Below are 8 crystals of three elements. The net spin moments per atom shown for them are PBE+rVV10L results from VASP 6.6.1. The geometries were fixed in advance. They had been relaxed with PBE+D3(BJ). Keep in mind that the mean atomic mass is not computed. It is fixed by the formula.

```
crystal  structure  net moment per atom (μB)  mean atomic mass (u)
VPt2Se6       C2/m                      0.16                 101.7
VPtS4         P2/m                      0.18                  62.4
ReTeS        P-6m2                      0.07                 115.3
YMoSe3        P3m1                      0.24                  84.4
TiIrBr6         C2                      0.12                  89.9
VSnS4        P-3m1                      0.17                  49.6
TaVSe4       P-6m2                      0.15                  91.3
V2TeS3        P3m1                      0.26                  54.3
```

The mean atomic mass and the net spin moment per atom tend to go opposite ways. A higher mean atomic mass usually comes with a smaller net spin moment per atom. There can be exceptions. Not every pair follows this. For VPt2Se6, the mean atomic mass is 101.7 u, above the 89.9 u of TiIrBr6. But the net spin moment per atom of VPt2Se6 is 0.16 μB, which is larger than the 0.12 μB of TiIrBr6. YMoSe3 and VSnS4 are another case. Compare the mean atomic mass first: 84.4 u for YMoSe3 and 49.6 u for VSnS4. So YMoSe3 has the higher mean atomic mass. Now the net spin moment per atom: 0.24 μB for YMoSe3 and 0.17 μB for VSnS4. So the net spin moment per atom of YMoSe3 is larger, which goes against the tendency.